Here you find calculated densities of states near the Fermi level for 11 crystals of two elements. The method is LDA (VWN), and the program is FLEUR MaX-R8.1. Structure relaxation was a separate step. It used another method, PBEsol. The mean atomic mass is taken from the formula. It is not a result of the calculations.

```
crystal              mean atomic mass (u)  DOS within 0.2 eV of the Fermi level (states/eV per atom)
Au2Bi (cubic Laves)                   201                                                      0.222
ScBi (rock salt)                      127                                                      0.202
MoSb2 (Pnnm)                          113                                                      0.792
WP (Pnma)                             107                                                      0.404
TiMo6 (Fmmm)                           89                                                      0.725
ScSb (rock salt)                       83                                                      0.185
Cd2C (antifluorite)                    79                                                      0.131
LaZn5 (P6/mmm)                         78                                                      0.411
MoP (P6_3/mmc)                         63                                                      0.429
ScZn3 (P6_3/mmc)                       60                                                      0.485
CaAl2 (cubic Laves)                    31                                                      0.465
```

Cd2C has the lowest density of states near the Fermi level of all entries. MoSb2 has the highest density of states near the Fermi level. In this table, mean atomic mass and density of states near the Fermi level show no clear relation. Group the crystals by whether they contain molybdenum. The 3 that do have a mean density of states near the Fermi level of 0.649 states/eV per atom. Those that do not have a mean of 0.313 states/eV per atom. Cd2C and LaZn5 have almost the same mean atomic mass, 79 u and 78 u. Their density of states near the Fermi level differs clearly: 0.131 states/eV per atom for Cd2C, 0.411 states/eV per atom for LaZn5.